### Density, minimum optical phonon frequency and volume per atom across crystals that contain lithium

What follows are the calculated density, minimum optical phonon frequency and volume per atom of 10 crystals that contain lithium. The method was PBE, and the program was SIESTA.

| crystal | structure | density (g/cm³) | min. optical phonon at Γ (cm⁻¹) | volume per atom (Å³) |
|---|---|---|---|---|
| NaLiSiH6 | F-43m | 1.178 | −99 | 10.0 |
| LiAl2Cu | P-3m1 | 2.666 | 150 | 19.4 |
| Na6LiAuS4 | C2/m | 2.761 | −41 | 23.6 |
| LiMgSb | half-Heusler | 3.821 | 133 | 22.2 |
| Li8HfO6 | R-3 | 3.972 | 183 | 9.2 |
| Li4TiNb3 | Im-3m | 4.778 | 73 | 15.4 |
| Li3Bi | Fm-3m | 4.960 | 182 | 19.2 |
| Li2CdPb | Heusler | 6.941 | 71 | 19.9 |
| LiIn2Ru | Heusler | 7.960 | 142 | 17.6 |
| LiCrRu2 | Heusler | 8.755 | 89 | 12.4 |

Li8HfO6 has the highest minimum optical phonon frequency in the table. The lowest belongs to NaLiSiH6. There is no clear link between the minimum optical phonon frequency and the density in these crystals.

Imaginary phonon frequencies appear in the table as negative numbers. Their presence means the structure cannot stay stable in this form.